The table lists 12 crystals that contain gallium with their density of states near the Fermi level and net spin moment per atom. We calculated these values with r2SCAN, using the unnamed code. Before computing these properties, we relaxed each structure with PBEsol. The calculations do not produce the mean atomic mass. We obtain it from the formula of each crystal.

| crystal | DOS within 0.2 eV of the Fermi level (states/eV per atom) | net moment per atom (μB) | mean atomic mass (u) |
|---|---|---|---|
| GaInCuO4 (R3m) | 0.15 | 0.1 | 44.58 |
| MnGaCu2Te4 (I-4) | 0.30 | 0.5 | 95.27 |
| Ga2FeTe4 (P-42m) | 0.04 | 0.6 | 100.81 |
| NbMnGa2 (Pmn2_1) | 0.53 | 0.6 | 71.82 |
| GaFe2BiO6 (R3) | 0.32 | 1.0 | 48.64 |
| MnGaFeAs (P2_1) | 0.54 | 1.0 | 63.86 |
| Mn2GaCo4Si (R-3m) | 0.38 | 1.1 | 55.43 |
| Mn2GaCo4Ge (R-3m) | 0.43 | 1.2 | 61.00 |
| Mn2GaCo4Sn (R-3m) | 0.51 | 1.2 | 66.76 |
| Mn2GaCo4Pb (R-3m) | 0.56 | 1.2 | 77.82 |
| Mn6GaSn (P-6m2) | 0.82 | 1.6 | 64.76 |
| GaFe6Sn (P-6m2) | 0.53 | 1.8 | 65.44 |

We observe a positive trend between the density of states near the Fermi level and the net spin moment per atom. Exceptions may occur. An exception appears for NbMnGa2 and Mn2GaCo4Si. Their densities of states near the Fermi level are 0.53 states/eV per atom and 0.38 states/eV per atom, so the density of states near the Fermi level of NbMnGa2 is higher. Their net spin moments per atom are 0.6 μB and 1.1 μB, so the net spin moment per atom of NbMnGa2 is smaller. The trend likewise fails for MnGaFeAs and Mn2GaCo4Ge. With 0.54 states/eV per atom against 0.43 states/eV per atom, MnGaFeAs has the higher density of states near the Fermi level. The net spin moment per atom of MnGaFeAs (1.0 μB) is still smaller than that of Mn2GaCo4Ge (1.2 μB). The mean density of states near the Fermi level is 0.62 states/eV per atom over the 3 crystals that contain tin. It is 0.36 states/eV per atom over the remaining crystals.

Some of these crystals exist only on paper. The calculations do not show which of them can be made.